### Point defects in crystals that contain magnesium compared by maximum gap near the Fermi level and substitution energy

This section collects maximum gap near the Fermi level and substitution energy for 12 point defects in crystals that contain magnesium. The values are results of HSE06 calculations carried out with the unnamed code.

```
crystal      crystal structure                      defect  max. gap near the Fermi level (eV)  substitution energy (eV)
MgAl2O4                   Cmcm   H-doped, cell of 70 atoms                                 5.0                      7.75
MgWO4                     P2/c  Ag-doped, cell of 24 atoms                                 2.0                      7.00
Mg3Nb6O11                P-3m1   P-doped, cell of 40 atoms                                 0.4                      5.63
MgCu2SiS4               Pmn2_1  Sb-doped, cell of 32 atoms                                 1.3                      2.92
MgZn6Te2Se5                R3m  Sb-doped, cell of 42 atoms                                 0.7                      2.88
Mg3Pb4Se4S3                R3m  As-doped, cell of 42 atoms                                 0.5                      1.94
MgO2                      Pa-3  Ba-doped, cell of 48 atoms                                 5.8                      1.89
MgGeN2                  Pna2_1  Sn-doped, cell of 32 atoms                                 3.8                      1.32
MgSiN2                  Pna2_1   F-doped, cell of 32 atoms                                 3.9                      1.12
MgSe               zinc blende  Mn-doped, cell of 54 atoms                                 3.4                      0.73
Mg2GaCuSe4               I-42m   S-doped, cell of 40 atoms                                 2.3                     −0.23
Ba2MgP2                   Ibam   O-doped, cell of 30 atoms                                 1.3                     −0.78
```

Among these crystals, Ba-doped MgO2 has the largest maximum gap near the Fermi level (5.8 eV), while P-doped Mg3Nb6O11 has the smallest (0.4 eV). The substitution energy does not follow the maximum gap near the Fermi level in any evident way for this set of crystals.

Each defect is taken as neutral, and its energy is computed for atoms exchanged with the pure elements.